### Point defects in crystals that contain hafnium: change in volume per atom, density of states near the Fermi level and distance to the site's neighbours

The change in volume per atom, density of states near the Fermi level and distance to the site's neighbours in this table came from PBEsol calculations run in VASP 6.6.1, one for each of the 13 point defects in crystals that contain hafnium.

<table>
<tr><th>crystal</th><th>crystal structure</th><th>defect</th><th>change in volume (%)</th><th>DOS within 0.4 eV of the Fermi level (states/eV per atom)</th><th>mean distance to neighbours (Å)</th></tr>
<tr><td>ZrHf4TiN6</td><td>Cm</td><td>25% Nb</td><td>−1.415</td><td>0.339</td><td>2.2247</td></tr>
<tr><td>Zr3HfC4</td><td>Pm-3m</td><td>W-doped, cell of 32 atoms</td><td>−1.407</td><td>0.202</td><td>2.2469</td></tr>
<tr><td>HfNi2Sb</td><td>P6_3/mmc</td><td>12.5% Nb</td><td>−0.585</td><td>0.572</td><td>2.8889</td></tr>
<tr><td>Zr2HfN3</td><td>P-3m1</td><td>16.7% O</td><td>−0.061</td><td>0.337</td><td>2.3154</td></tr>
<tr><td>Hf</td><td>hcp</td><td>Sc-doped, cell of 36 atoms</td><td>0.086</td><td>0.870</td><td>3.1321</td></tr>
<tr><td>ZrHf2Al</td><td>Pmm2</td><td>12.5% Ti</td><td>0.268</td><td>0.950</td><td>3.0704</td></tr>
<tr><td>HfCrFe2</td><td>P4/mmm</td><td>25% Zr</td><td>0.385</td><td>1.216</td><td>2.7867</td></tr>
<tr><td>HfTiC2</td><td>C2/m</td><td>12.5% Nb</td><td>0.509</td><td>0.172</td><td>2.2265</td></tr>
<tr><td>ZrHf2TiN4</td><td>P2/m</td><td>25% O</td><td>0.831</td><td>0.355</td><td>2.3176</td></tr>
<tr><td>Zr3Hf5N8</td><td>P2/m</td><td>12.5% C</td><td>1.045</td><td>0.272</td><td>2.2569</td></tr>
<tr><td>ZrHfTi2N4</td><td>I4/mmm</td><td>Pb-doped, cell of 32 atoms</td><td>2.888</td><td>0.390</td><td>2.3047</td></tr>
<tr><td>SrHfNi2Bi2</td><td>R3m</td><td>12.5% Al</td><td>4.038</td><td>0.360</td><td>2.7531</td></tr>
<tr><td>Hf2Ti2CN3</td><td>R-3m</td><td>16.7% P</td><td>6.223</td><td>0.325</td><td>2.5363</td></tr>
</table>

Of all the crystals, HfCrFe2 with 25% Zr had the highest density of states near the Fermi level, 1.216 states/eV per atom, and HfTiC2 with 12.5% Nb had the lowest density of states near the Fermi level, 0.172 states/eV per atom. As a tendency rather than a strict rule, the crystals with the larger distances to the site's neighbours also had the higher densities of states near the Fermi level. One exception was Zr3Hf5N8 with 12.5% C against ZrHf4TiN6 with 25% Nb. Zr3Hf5N8 with 12.5% C had the larger distance to the site's neighbours (2.2569 Å against 2.2247 Å), yet its density of states near the Fermi level was lower, 0.272 states/eV per atom against 0.339 states/eV per atom. Hf2Ti2CN3 with 16.7% P and Pb-doped ZrHfTi2N4 broke the pattern too: Hf2Ti2CN3 with 16.7% P had the larger distance to the site's neighbours, 2.5363 Å against 2.3047 Å, yet its density of states near the Fermi level was lower, 0.325 states/eV per atom against 0.390 states/eV per atom. The distance to the site's neighbours alone did not settle the density of states near the Fermi level. HfCrFe2 with 25% Zr at 2.7867 Å and SrHfNi2Bi2 with 12.5% Al at 2.7531 Å were close in distance to the site's neighbours, yet their densities of states near the Fermi level were 1.216 states/eV per atom and 0.360 states/eV per atom. The 3 crystals that contain carbon had a mean density of states near the Fermi level of 0.233 states/eV per atom, compared with 0.566 states/eV per atom for the others.